In this experiment 7 crystals of space group R32 that contain silicon were calculated with PBE in the unnamed code, and their formation energy and lattice parameter c are set out below. The mean atomic mass is not a calculated result. It follows directly from the chemical formula.

\begin{tabular}{lrrr}
\hline
crystal & formation energy (eV/atom) & c (Å) & mean atomic mass (u) \\
\hline
Sr3LaSi8 & -0.38 & 11.3491 & 52.20 \\
Sr3EuSi8 & -0.38 & 11.3323 & 53.29 \\
Ba3SrSi8 & -0.37 & 11.6505 & 60.36 \\
BaSr3Si8 & -0.37 & 11.3878 & 52.07 \\
Sr3MgSi8 & -0.23 & 11.1786 & 42.65 \\
Sr3YSi8 & -0.34 & 11.2917 & 48.04 \\
Sr3CaSi8 & -0.36 & 11.3433 & 43.97 \\
\hline
\end{tabular}

Ba3SrSi8 shows the largest lattice parameter c in the table (11.6505 Å), Sr3MgSi8 the smallest (11.1786 Å). On the whole, the lattice parameter c is larger where the mean atomic mass is higher. The tendency fails for Sr3EuSi8 relative to BaSr3Si8: the mean atomic mass is higher for Sr3EuSi8 (53.29 u, as against 52.07 u), whereas the lattice parameter c is smaller (11.3323 Å, as against 11.3878 Å).